I calculated the band gap and surface energy of 11 films with (11-20) faces with PBE in CP2K. The results are in the table.

```
crystal           crystal structure   film  band gap (eV)  surface energy (J/m²)
PtAs2(11-20)              CdI2 type  7.2 Å           0.00                   0.79
TlBi2(11-20)                 P6/mmm  5.8 Å           0.00                   0.16
KIn2AgSe2(11-20)              P-3m1  6.1 Å           0.00                   0.25
KLuF4(11-20)                   R-3m  3.9 Å           5.96                   0.21
AlGaO3(11-20)                   R-3  9.9 Å           2.18                   1.60
NbMo2CN2(11-20)                P3m1  8.8 Å           0.00                   2.56
In2SbP(11-20)                  R-3m  4.0 Å           0.00                   0.36
ScAlO3(11-20)                   R-3  7.6 Å           3.35                   1.45
AlIr(11-20)                    R-3m  4.2 Å           0.00                   2.23
Y2C(11-20)                     R-3m  9.0 Å           0.00                   1.31
Al2Ni(11-20)                  P-3m1  7.0 Å           0.00                   1.41
```

Across these crystals, the surface energy says little about the band gap. The mean surface energy is 1.67 J/m² for the 4 crystals that contain aluminium and 0.81 J/m² for the remainder. The surface energy ranges from 0.16 J/m² for TlBi2(11-20) to 2.56 J/m² for NbMo2CN2(11-20).